# Computed Fermi velocity, lattice parameter a and density of states near the Fermi level of crystals of the CdI2 type

For 12 crystals of the CdI2 type, the table gives the Fermi velocity, lattice parameter a and density of states near the Fermi level, as calculated with r2SCAN+D3(BJ) in VASP.

```
crystal	mean Fermi velocity (×10⁵ m/s)	a (Å)	DOS within 0.2 eV of the Fermi level (states/eV per atom)
CoO2	1.8	2.7818	0.666
RuS2	2.4	3.3981	1.264
VTe2	2.4	3.6966	0.741
VS2	3.1	3.1756	0.729
TiSe2	3.2	3.5348	0.229
TiTe2	4.1	3.7795	0.419
NiS2	4.1	3.3459	0.401
NbS2	4.5	3.3656	0.598
NbTe2	4.6	3.6859	0.626
NaGe2	5.2	3.9972	0.411
IrTe2	6.0	3.9382	0.547
SnTe2	8.2	4.2788	0.508
```

Range of the lattice parameter a: from 2.7818 Å for CoO2 to 4.2788 Å for SnTe2. In most cases, the crystal with the higher Fermi velocity also has the larger lattice parameter a. An exception: the Fermi velocity of NiS2 is higher than that of VTe2 (4.1 ×10⁵ m/s against 2.4 ×10⁵ m/s), but its lattice parameter a is smaller (3.3459 Å against 3.6966 Å). A further counterexample is NbS2 compared with TiSe2. Its Fermi velocity is higher (4.5 ×10⁵ m/s against 3.2 ×10⁵ m/s), and its lattice parameter a is nevertheless smaller (3.3656 Å against 3.5348 Å). For the 5 crystals that contain tellurium, the lattice parameter a averages 3.8758 Å. For the remaining crystals it averages 3.3713 Å.